Here we have calculated the net spin moment per atom and band gap on the k-point mesh for 9 crystals of space group R-3 that contain fluorine, using r2SCAN as the method and VASP as the program, and collected the results in a table. The geometry of each crystal was taken from a previous relaxation, which used PBE+U as its method. Gaps under 0.1 eV are given as zero. We should keep in mind that the mean atomic mass is fixed by the formula and is therefore not a calculated result.

```
crystal,mean atomic mass (u),net moment per atom (μB),gap on the k-point mesh (eV)
MnTl3F6,78.21,0.4,0.17
NiAuF3,62.53,0.4,0.24
CoAg3F6,49.65,0.4,0.00
MnAgF3,43.96,0.0,1.15
CoNiCu2F6,35.87,0.1,0.00
RbV3O6F,32.12,0.3,0.33
Na2MnNiF6,27.36,0.3,2.70
Na6CrCuF12,24.07,0.2,0.21
Li6VCuF12,19.21,0.1,0.00
```

Knowing the net spin moment per atom of a crystal in this table does not tell us much about its band gap on the k-point mesh, since the two show no clear relation here. Averaged over the 3 crystals that contain manganese, the band gap on the k-point mesh is 1.34 eV. For all the other crystals, the average is 0.13 eV.